Listed below are the defect formation energy, outward shift of the neighbours and maximum shift of a host atom of 6 boron vacancies in crystals that contain phosphorus. All values were calculated at the r2SCAN level, with VASP used throughout.

\begin{tabular}{lrrrrr}
\hline
crystal & crystal structure & defect & defect formation energy (eV) & mean outward shift of neighbours (Å) & max. shift of a host atom (Å) \\
\hline
InBP2 & R3m & B vacancy, cell of 27 atoms & -0.786 & -0.28 & 1.89 \\
B12BiSb2As3P6 & Pm & B vacancy (site 7 of 9), cell of 23 atoms & 0.836 & -0.02 & 0.23 \\
InBSbP & R3m & B vacancy, cell of 27 atoms & 1.012 & -0.47 & 0.47 \\
GaBP2 & R3m & B vacancy, cell of 27 atoms & 1.640 & -0.32 & 1.83 \\
B3PN2 & P3m1 & B vacancy (next to 4 N), cell of 23 atoms & 3.109 & 0.20 & 0.20 \\
B2AsP & P-4m2 & B vacancy, cell of 31 atoms & 3.397 & 0.01 & 0.10 \\
\hline
\end{tabular}

A tendency is observed for the maximum shift of a host atom to be smaller where the defect formation energy is higher. Not every pair fits. For the B vacancy in GaBP2 the defect formation energy is 1.640 eV and the maximum shift of a host atom is 1.83 Å. For the B vacancy in B12BiSb2As3P6 they are 0.836 eV and 0.23 Å. The maximum shift of a host atom of the B vacancy in GaBP2 is larger, although its defect formation energy is higher.